**Crystals that contain tin and their calculated mean nearest-neighbour distance and density**

For 12 crystals that contain tin the table gives mean nearest-neighbour distance and density. The numbers were calculated with SevenNet-0+D3(BJ), run in SevenNet 0.13.0. Mean atomic mass is read off the composition, so it is not a result of the runs.

| crystal | structure | mean nearest-neighbour distance (Å) | mean atomic mass (u) | density (g/cm³) |
|---|---|---|---|---|
| K4SiSnO6 | P2_1/m | 2.09 | 33.3 | 3.475 |
| K2Sn2O3 | R-3m | 2.32 | 51.9 | 4.097 |
| BaSrTiSnO6 | Pmmm | 2.16 | 48.8 | 6.119 |
| SnC | P6_3mc | 2.19 | 65.4 | 6.723 |
| Si7SnC8 | R3m | 1.90 | 25.7 | 3.893 |
| NbCoSn | half-Heusler | 2.56 | 90.2 | 8.678 |
| SnS2 | CdI2 type | 2.58 | 60.9 | 4.465 |
| HfSiSn2O8 | Immm | 1.91 | 47.7 | 7.016 |
| KSn2BiO6 | Amm2 | 2.14 | 58.1 | 6.959 |
| SnO2 | P3_121 | 1.97 | 50.2 | 5.281 |
| Hf2GeSnO8 | Cmm2 | 1.99 | 56.4 | 7.956 |
| SnS2 | Pa-3 | 2.60 | 60.9 | 4.743 |

Looking at mean nearest-neighbour distance, the range runs from 1.90 Å for Si7SnC8 up to 2.60 Å for SnS2 (Pa-3). A larger mean nearest-neighbour distance usually comes with a higher mean atomic mass here, with some exceptions. Compare BaSrTiSnO6 and Hf2GeSnO8. The mean nearest-neighbour distance of BaSrTiSnO6 is larger (2.16 Å against 1.99 Å), but its mean atomic mass is lower (48.8 u against 56.4 u).

Whether all of these crystals can be made is not something these calculations show. Some exist only on paper so far.